## Computed band gap and volume per atom across crystals that contain radium

The table lists the band gap and volume per atom of 10 crystals that contain radium, calculated with PBE in VASP.

| crystal | structure | band gap (eV) | volume per atom (Å³) |
|---|---|---|---|
| RaF2 | fluorite | 5.94 | 22.3 |
| RaF2 | CdI2 type | 5.13 | 30.7 |
| RaCl2 | CdI2 type | 4.97 | 51.9 |
| RaTe | Cm | 2.09 | 65.0 |
| RaTe | NiAs type | 1.99 | 48.4 |
| RaSe | zinc blende | 1.98 | 53.3 |
| RaS | CsCl type | 1.93 | 30.7 |
| RaSe | WC type | 1.70 | 39.8 |
| RaTe | Cmcm | 1.68 | 44.4 |
| RaH2 | fluorite | 1.62 | 23.4 |

At 5.94 eV, the band gap of RaF2 (fluorite) is the largest in the set, and at 1.62 eV, that of RaH2 is the smallest. Across the table, the volume per atom says little about the band gap. PBE usually gives band gaps below the measured values.